Band gaps of crystals that contain sulfur

Calculations with PBE+D3 in SIESTA give the band gaps of 8 crystals that contain sulfur, collected in the table below. These values rest on structures that had already been relaxed with a different method, PBE+D3(BJ). Unlike the other columns, the mean atomic mass needs no calculation, since the formula alone fixes it.

```
crystal        structure  band gap (eV)  mean atomic mass (u)
Bi2Sb2Te3Se2S         Pm           0.16                123.43
Bi2Sb2Te2Se3S         Pm           0.27                118.57
SbAsTe2S             R3m           0.31                 96.79
Bi2Sb2TeSe4S          Pm           0.31                113.70
Bi2Sb2Te5S            Pm           0.32                133.15
Sb2Te2S              R3m           0.43                106.16
InS             P6_3/mmc           0.81                 73.44
GaS                 R-3m           1.61                 50.89
```

GaS tops the list for band gap with 1.61 eV, while Bi2Sb2Te3Se2S comes last with 0.16 eV. By and large, the higher the mean atomic mass, the smaller the band gap. Not every pair fits. With a mean atomic mass of 133.15 u, Bi2Sb2Te5S is ahead of Bi2Sb2Te2Se3S at 118.57 u, but its band gap of 0.32 eV is larger than the 0.27 eV of Bi2Sb2Te2Se3S. Among the 4 crystals that contain bismuth, the mean band gap is 0.27 eV. For all the others it is 0.79 eV.

Calculations of this kind cannot tell whether all of these crystals can actually be made, and some of them exist only on paper.